### Computed net spin moment per atom and formation energy for crystals that contain lutetium

The table below lists the net spin moment per atom and formation energy of 9 crystals that contain lutetium, calculated with PBE+U in VASP 6.6.1. The mean atomic mass follows from the chemical formula, so it does not depend on the calculations.

| crystal | net moment per atom (μB) | formation energy (eV/atom) | mean atomic mass (u) |
|---|---|---|---|
| Lu3ScV4O16 (C222) | 0.00 | -3.170 | 43 |
| LuCoSi2O7 (Cmme) | 0.00 | -2.928 | 37 |
| BaLuMn4O7 (Cc) | 0.08 | -2.528 | 50 |
| Lu2CoSi4O12 (C2/m) | 0.16 | -3.319 | 38 |
| Lu2CrFeO6 (P2_1/c) | 0.20 | -3.081 | 55 |
| BaLuCr2O6 (P1) | 0.50 | -2.822 | 51 |
| LiLuMn3O8 (P3m1) | 0.69 | -2.349 | 37 |
| Eu2LuNi7C2 (P6_3/mmc) | 1.18 | -0.150 | 76 |
| Eu2LuRh2Si3 (Cmcm) | 1.77 | -0.736 | 96 |

The formation energy and the net spin moment per atom tend to rise together: where the formation energy is higher, the net spin moment per atom is mostly larger too. LuCoSi2O7 and Lu2CoSi4O12 run against this tendency. LuCoSi2O7 has the higher formation energy of the two (-2.928 eV/atom and -3.319 eV/atom), while its net spin moment per atom is smaller (0.00 μB and 0.16 μB). The trend also fails for BaLuMn4O7 relative to Lu2CrFeO6. Although the formation energy of BaLuMn4O7, at -2.528 eV/atom, is higher than the -3.081 eV/atom of Lu2CrFeO6, the net spin moment per atom of BaLuMn4O7 is smaller, with 0.08 μB compared with 0.20 μB.